# Computed effective hole mass, formation energy, density and volume per atom across crystals that contain indium

Below are 11 crystals that contain indium with their effective hole mass, formation energy, density and volume per atom. All values were calculated with PBEsol using the unnamed plane-wave code.

| crystal | hole mass (mₑ) | formation energy (eV/atom) | density (g/cm³) | volume per atom (Å³) |
|---|---|---|---|---|
| Al3Ga2InAsP5 (Cm) | 0.293 | -0.419 | 3.64 | 21.50 |
| Al2In3P5 (Imm2) | 0.235 | -0.351 | 3.95 | 23.23 |
| Al3In2As3P2 (Imm2) | 0.367 | -0.364 | 4.18 | 23.72 |
| AlGa4InAs2P4 (Cm) | 0.198 | -0.358 | 4.42 | 21.76 |
| GaInS3 (R3c) | 0.611 | -0.571 | 4.70 | 19.85 |
| Al5In2Sb6As (Cm) | 0.134 | -0.130 | 4.70 | 29.55 |
| Li2ScInO4 (I-4m2) | 0.849 | -2.403 | 4.71 | 10.47 |
| Sc5InO9 (Cm) | 1.190 | -3.230 | 4.79 | 11.17 |
| Al2In3As5 (Imm2) | 0.082 | -0.285 | 4.97 | 25.85 |
| MgGaInTe4 (I-4) | 0.244 | -0.439 | 5.22 | 32.66 |
| YSc2In2N5 (C2/m) | 0.657 | -1.090 | 6.44 | 12.34 |

Where the effective hole mass is larger, the volume per atom is mostly smaller. Compare Al3In2As3P2 with AlGa4InAs2P4: the effective hole mass is 0.367 mₑ against 0.198 mₑ, so larger for Al3In2As3P2, while the volume per atom of Al3In2As3P2 is larger, 23.72 Å³ against 21.76 Å³. The mean volume per atom is 11.33 Å³ over the 3 crystals that contain scandium and 24.77 Å³ over the remainder. Of all the entries, MgGaInTe4 has the largest volume per atom, at 32.66 Å³. The smallest volume per atom, 10.47 Å³, is found for Li2ScInO4.